## Values of Debye temperature and formation energy in crystals of three elements

What follows is a table of Debye temperature and formation energy for 15 crystals of three elements, computed with PBEsol in the unnamed code. Only the mean atomic mass is not a calculated value here. It is taken from the formula of each crystal.

```
crystal            mean atomic mass (u)  elastic Debye temperature (K)  formation energy (eV/atom)
YTaO4 (Cmc2_1)                    55.64                          444.6                     -3.2581
Zr3GeO8 (I-42m)                   39.52                          499.6                     -3.0833
ScGaO3 (R32)                      32.54                          616.0                     -2.7243
ScWO4 (Cmmm)                      48.80                          522.6                     -2.6941
Sr2MgSb2 (Cmc2_1)                 88.61                          216.5                     -0.9411
BaCaH4 (Pmn2_1)                   30.24                          320.1                     -0.5440
FeTeSe (Pmn2_1)                   87.47                          417.1                     -0.3356
Ga2InAs3 (I-4m2)                  79.84                          290.9                     -0.2557
Al5Sb3As2 (Imm2)                  65.00                          313.8                     -0.2277
ZrAu7Pt (Imm2)                   185.01                          146.7                     -0.2185
La2CdCu (P4/mmm)                 113.44                          173.7                     -0.1930
FePI (Pmn2_1)                     71.24                          411.3                     -0.1831
ZrTaV4 (Pmma)                     79.32                          222.0                     -0.0198
Cd8Cu3Pt (Pm-3m)                 107.08                          127.5                      0.0600
InCu2Au (P-3m1)                  109.72                          184.8                      0.1279
```

The Debye temperature is highest for ScGaO3 (616.0 K) and lowest for Cd8Cu3Pt (127.5 K). The Debye temperature and the mean atomic mass mostly move in opposite directions here, with a higher Debye temperature usually meaning a lower mean atomic mass.

The tendency does not hold for YTaO4 and BaCaH4. Although YTaO4 has a higher Debye temperature (444.6 K against 320.1 K), its mean atomic mass (55.64 u) is higher than that of BaCaH4 (30.24 u). Another pair that does not fit is FeTeSe and Al5Sb3As2. Although FeTeSe has the higher Debye temperature, at 417.1 K versus 313.8 K, its mean atomic mass is higher: 87.47 u against 65.00 u for Al5Sb3As2. Averaged over the 4 crystals that contain oxygen, the Debye temperature is 520.7 K. For the remaining crystals the mean is 256.8 K.